# Calculated values: density and volume per atom of crystals of space group C2/m

Calculation setup: PBE, code unnamed. The table gives density and volume per atom for 7 crystals of space group C2/m. Note on the mass column: it is determined by the formula and involves no calculation.

| crystal | density (g/cm³) | mean atomic mass (u) | volume per atom (Å³) |
|---|---|---|---|
| Li2PdO2 | 4.79 | 30.5 | 10.56 |
| Nb2WMoO8 | 7.06 | 49.5 | 11.63 |
| Na2CoSnO4 | 5.06 | 36.0 | 11.79 |
| HfNb2WO8 | 7.75 | 56.3 | 12.08 |
| MnAl2FeF10 | 3.38 | 25.3 | 12.46 |
| Zr2CN | 6.87 | 52.1 | 12.60 |
| ZrO2 | 4.52 | 41.1 | 15.08 |

The density of HfNb2WO8 is the highest in the set (7.75 g/cm³), and that of MnAl2FeF10 is the lowest (3.38 g/cm³). As a rule, density and mean atomic mass go up together here: a higher density mostly comes with a higher mean atomic mass.

The tendency breaks for Li2PdO2 and ZrO2. Although the density of Li2PdO2 (4.79 g/cm³) is higher than that of ZrO2 (4.52 g/cm³), the mean atomic mass of Li2PdO2 (30.5 u) is lower than that of ZrO2 (41.1 u). ZrO2 is less dense than Li2PdO2 because its atoms take up more room, 15.08 Å³ against 10.56 Å³. Its atoms are heavier, but density is mean atomic mass over volume per atom, and here the volume ratio is the bigger factor.

With PBE, volumes are usually a bit larger than measured. The densities are a bit low as a result.